For 11 crystals of space group P4/mmm, the bulk modulus, mean nearest-neighbour distance and density were calculated in MACE 0.3.16 at the MACE-MPA-0 level and are listed below.

```
crystal     bulk modulus (GPa)  mean nearest-neighbour distance (Å)  density (g/cm³)
Y2PBr2Cl                  48.7                               2.7996              3.8
Al2Co                    131.8                               2.4349              4.2
Ni3PdSi8                 151.7                               2.3733              4.9
MgCdO2                   137.5                               2.2882              5.8
ZrZn2Al                  120.3                               2.8746              6.2
Co2PtRuSi8               165.2                               2.3502              6.2
Ba3HfNb2O9               156.5                               2.2491              7.0
Ba2RuPbO6                100.3                               2.2281              7.4
TiCo6AgC2                199.5                               2.0322              8.3
Nb5Mo3                   217.0                               2.7840              9.1
TaAlPt2                  228.6                               2.6799             16.3
```

At the top of the density range sits TaAlPt2 with 16.3 g/cm³. At the bottom is Y2PBr2Cl with 3.8 g/cm³. As a general tendency, a higher density goes with a higher bulk modulus in this table. One exception: Ba2RuPbO6 has the higher density (7.4 g/cm³ against 4.9 g/cm³ for Ni3PdSi8), yet its bulk modulus (100.3 GPa) is lower than that of Ni3PdSi8 (151.7 GPa). Some of these crystals exist only on paper, and calculations like these do not tell which ones can be made.